## Distance to the site's neighbours and change in volume per atom in a set of point defects in crystals that contain germanium

Calculations with MACE-MPA-0 in MACE 0.3.16 provide the distance to the site's neighbours and change in volume per atom of 17 point defects in crystals that contain germanium, which are given in the table below.

```
crystal    crystal structure                                                             defect  mean distance to neighbours (Å)  change in volume (%)
Si3Ge3N8                  Cc                                          B-doped, cell of 28 atoms                           1.6101                −4.801
Mn3Ge             Cu3Au type                                                             25% Si                           2.5401                −2.130
Si3Ge5                    Cm                                                            16.7% P                           2.4217                −1.247
Si5Ge7                  P3m1                                                               5% P                           2.4281                −0.388
GeTe                     R3m                                         Sb-doped, cell of 32 atoms                           2.9832                −0.387
MnAlGe                P4/nmm                                                           12.5% Co                           2.6036                −0.283
SiGe2Sn                 P3m1  V-doped, +2% biaxial strain in the (0001) plane, cell of 36 atoms                           2.4636                −0.224
CaGe2              CdI2 type                                         Cd-doped, cell of 27 atoms                           3.0189                −0.155
GeSn2C                 P-4m2                                                            12.5% N                           2.2857                 0.014
Ge                  P6_3/mmc                                         Al-doped, cell of 36 atoms                           2.4873                 0.143
NiGe                    Pnma                                         As-doped, cell of 32 atoms                           2.4289                 0.283
Si2Ge3Sn                P3m1                                         Ga-doped, cell of 36 atoms                           2.4954                 0.539
Si7Ge5                  P3m1                                                             20% Al                           2.4864                 0.742
Hf4Co7Ge6              Im-3m                                                           14.3% Ni                           2.5198                 0.798
Si4Ge3C                P-43m                                         Bi-doped, cell of 64 atoms                           2.6614                 1.149
Pt8Si5Ge3                 Pm                                         Bi-doped, cell of 32 atoms                           2.8725                 2.662
Si5GeC4                 Imm2                                                              25% B                           1.9769                 2.869
```

For this set, the distance to the site's neighbours and the change in volume per atom appear to be unrelated. The largest distance to the site's neighbours is found for Cd-doped CaGe2 and the smallest for B-doped Si3Ge3N8.